**Comparing crystals that contain aluminium by elastic constant C33, transverse speed of sound and formation energy**

The table below lists the elastic constant C33, transverse speed of sound and formation energy of 9 crystals that contain aluminium. All values were calculated with MACE-MPA-0 in MACE.

```
crystal	C33 (GPa)	transverse speed of sound (km/s)	formation energy (eV/atom)
Y2ScAlO6 (R-3)	235.5	3.9	-3.510
ScAlO3 (R3c)	249.0	5.1	-3.390
ScAl3Cd2O8 (R-3m)	342.4	3.6	-2.651
Sc4AlN5 (R-3m)	457.6	6.0	-1.784
HfTaAlC (P-6m2)	235.1	3.0	-0.638
Th2AlH4 (I4/mcm)	224.7	2.6	-0.518
Al2GaCo3 (P4/mmm)	282.9	3.8	-0.501
Al4CuIr (P4/mmm)	257.6	3.0	-0.374
Al5BAs6 (P3m1)	159.6	2.9	-0.284
```

In this table, a higher elastic constant C33 mostly goes along with a higher transverse speed of sound. One exception is ScAl3Cd2O8 compared with ScAlO3: its elastic constant C33 is higher, 342.4 GPa against 249.0 GPa, but its transverse speed of sound of 3.6 km/s is lower than the 5.1 km/s of ScAlO3. Al4CuIr and Y2ScAlO6 also depart from the tendency: the elastic constant C33 is higher for Al4CuIr (257.6 GPa) than for Y2ScAlO6 (235.5 GPa), whereas the transverse speed of sound is lower for Al4CuIr (3.0 km/s) than for Y2ScAlO6 (3.9 km/s). If only the 4 crystals that contain scandium are considered, the mean elastic constant C33 is 321.1 GPa. The remaining crystals give a mean of 232.0 GPa.